## Comparison of effective hole mass, minimum direct gap and mean nearest-neighbour distance across sheets that contain tungsten

Calculations with r2SCAN+rVV10 in the unnamed code were carried out for 6 sheets that contain tungsten, and the resulting effective hole mass, minimum direct gap and mean nearest-neighbour distance are tabulated below.

| crystal | form | hole mass (mₑ) | minimum direct gap (eV) | mean nearest-neighbour distance (Å) |
|---|---|---|---|---|
| WMoTe4 | single layer | 0.50 | 1.17 | 2.720 |
| WTe2 | single layer | 0.39 | 1.18 | 2.721 |
| Ag2WSe4 | single layer | 0.47 | 1.50 | 2.437 |
| WS2 | 4 layers | 0.72 | 1.80 | 2.407 |
| W4S3O5 | single layer | 1.14 | 1.99 | 2.113 |
| WMoO6 | single layer | 1.15 | 2.63 | 1.767 |

A tendency can be seen in the table: where the mean nearest-neighbour distance is larger, the minimum direct gap is usually smaller. The trend does not hold for WTe2 and WMoTe4: although WTe2 has the larger mean nearest-neighbour distance of the two (2.721 Å against 2.720 Å), its minimum direct gap of 1.18 eV is larger than the 1.17 eV of WMoTe4. Of the crystals listed, WMoO6 has the largest minimum direct gap (2.63 eV), while WMoTe4 has the smallest minimum direct gap (1.17 eV).